**Calculated mean nearest-neighbour distance, bulk modulus, Poisson's ratio and Debye temperature for crystals of space group Pmm2**

Calculated with SevenNet-0 in SevenNet, the mean nearest-neighbour distance, bulk modulus, Poisson's ratio and Debye temperature of 16 crystals of space group Pmm2 are collected in the table below.

| crystal | mean nearest-neighbour distance (Å) | bulk modulus (GPa) | Poisson's ratio | elastic Debye temperature (K) |
|---|---|---|---|---|
| CoNi2PdSi8 | 2.3403 | 148 | 0.44 | 259.0 |
| KLaZr2O6 | 2.2025 | 127 | 0.30 | 457.0 |
| TiVCo2 | 2.4858 | 155 | 0.40 | 308.8 |
| Si5Ge6Sn | 2.4394 | 67 | 0.33 | 289.4 |
| SrTi2PbO6 | 1.9980 | 55 | 0.22 | 350.0 |
| In2CuAg4Pd | 2.8547 | 96 | 0.42 | 167.3 |
| KLaTi2O6 | 2.0664 | 112 | 0.25 | 530.3 |
| GeSn2Pb | 2.7793 | 35 | 0.40 | 110.4 |
| NaZn2TlF6 | 2.1824 | 64 | 0.32 | 296.4 |
| TaNbP2 | 2.5442 | 193 | 0.34 | 377.2 |
| PdPtTeSe | 2.5050 | 86 | 0.44 | 133.9 |
| KLaHf2O6 | 2.1950 | 144 | 0.28 | 428.8 |
| Ba2SrZr3O9 | 2.2624 | 147 | 0.27 | 501.2 |
| TaNb3Co12 | 2.4800 | 200 | 0.41 | 284.1 |
| GaIn3As4 | 2.5906 | 45 | 0.31 | 210.0 |
| LuZrHf2 | 3.1730 | 86 | 0.44 | 114.9 |

Down the group, with all else equal, the Poisson's ratio shows no steady trend: KLaTi2O6 0.25, KLaZr2O6 0.30, KLaHf2O6 0.28. In most cases, the crystals whose Debye temperature is higher have a lower Poisson's ratio. Against the tendency, CoNi2PdSi8 has a higher Debye temperature than GeSn2Pb (259.0 K against 110.4 K) and still a Poisson's ratio that is higher, 0.44 against 0.40.